**Crystals of space group C2/c that contain oxygen: volume per atom and maximum atomic spin moment**

The table covers 7 crystals of space group C2/c that contain oxygen. Each row gives the volume per atom and maximum atomic spin moment as calculated with PBE+U in VASP.

| crystal | volume per atom (Å³) | max. spin moment of an atom (μB) |
|---|---|---|
| Cs4V2O5 | 24.2 | 1.8 |
| CrHg2O3 | 14.9 | 2.9 |
| Sr3ScVO6 | 14.1 | 1.8 |
| Ca4CrO6 | 12.7 | 2.0 |
| VCoBi2O6 | 12.6 | 2.7 |
| CrAgMo2O8 | 11.9 | 2.9 |
| GdB3O6 | 10.2 | 6.8 |

There is a tendency for the maximum atomic spin moment to be smaller where the volume per atom is larger. CrHg2O3 has a larger volume per atom than Ca4CrO6 (14.9 Å³ vs. 12.7 Å³), yet the maximum atomic spin moment of CrHg2O3 is larger: 2.9 μB vs. 2.0 μB. Cs4V2O5 has the largest volume per atom in the table at 24.2 Å³, and GdB3O6 the smallest volume per atom at 10.2 Å³.